For 9 point defects in crystals that contain nitrogen, the distance to the site's neighbours and change in volume per atom given below were calculated with PBEsol, using the unnamed plane-wave code.

| crystal | crystal structure | defect | mean distance to neighbours (Å) | change in volume (%) |
|---|---|---|---|---|
| Ta3Nb5N8 | Pm | Zr-doped, cell of 32 atoms | 2.24 | 0.666 |
| Y3Sc4N7 | C2/m | 8.33% Ca | 2.42 | 1.228 |
| Al5GaAs3N3 | P3m1 | Se-doped, cell of 48 atoms | 2.46 | 0.342 |
| Ge3N4 | Fd-3m | C-doped, cell of 28 atoms | 1.99 | 0.973 |
| AlGaPN | R3m | 7.69% Mg | 2.00 | -0.202 |
| Ga2AsN | R3m | Sb-doped, cell of 28 atoms | 2.51 | 2.060 |
| NbWCN | Pmm2 | Hf-doped, −4.5% biaxial strain in the (010) plane, cell of 32 atoms | 2.20 | 0.891 |
| Ti4AlN3 | P6_3/mmc | 16.7% C | 2.12 | 0.837 |
| Si2N2O | Cmc2_1 | Mo-doped, cell of 60 atoms | 1.93 | 1.484 |

The change in volume per atom is largest for Sb-doped Ga2AsN, at 2.060 %, and smallest for AlGaPN with 7.69% Mg, at -0.202 %. The values show no systematic dependence of the distance to the site's neighbours on the change in volume per atom.